# Crystals that contain zinc: effective hole mass, density, band gap and effective electron mass

This table lists 12 crystals that contain zinc with their effective hole mass, density, band gap and effective electron mass. All values were calculated with PBEsol in VASP 6.6.1.

```
crystal      structure  hole mass (mₑ)  density (g/cm³)  band gap (eV)  electron mass (mₑ)
Zn2Cd3Se5          R3m             0.2            5.546           0.55                 0.1
Zn5TeSe4          Imm2             0.2            5.455           0.88                 0.1
MgZnCd2Se4      P222_1             0.3            5.010           1.11                 0.1
Mg4Zn3CdTe8        R3m             0.3            4.716           1.27                 0.1
MgZn7S8             Pm             0.4            3.897           2.22                 0.2
CaZn2As2         P-3m1             0.1            5.220           0.44                 0.2
SrZnAsF         P4/nmm             0.3            5.473           0.67                 0.2
Zn3GaBN4            Cc             0.9            4.952           0.74                 0.3
ZnGe3O7             C2             1.6            5.365           2.20                 0.3
YZnGaO4            R3m             1.6            5.576           2.29                 0.3
ZnPbS2          P6_3mc             0.6            5.472           0.60                 0.4
ZnP4          P4_12_12             0.5            3.543           0.66                 0.5
```

On the whole, effective electron mass follows effective hole mass: where the effective hole mass is larger, the effective electron mass tends to be larger. Not every pair follows this. MgZnCd2Se4 has a larger effective hole mass than CaZn2As2, 0.3 mₑ against 0.1 mₑ, yet its effective electron mass is smaller: 0.1 mₑ against 0.2 mₑ. Likewise, ZnGe3O7 has a larger effective hole mass than ZnP4 (1.6 mₑ and 0.5 mₑ, respectively), while its effective electron mass is smaller than that of ZnP4 (0.3 mₑ against 0.5 mₑ). For the crystals that contain selenium, 3 in number, the mean effective hole mass is 0.2 mₑ. The rest come to 0.7 mₑ.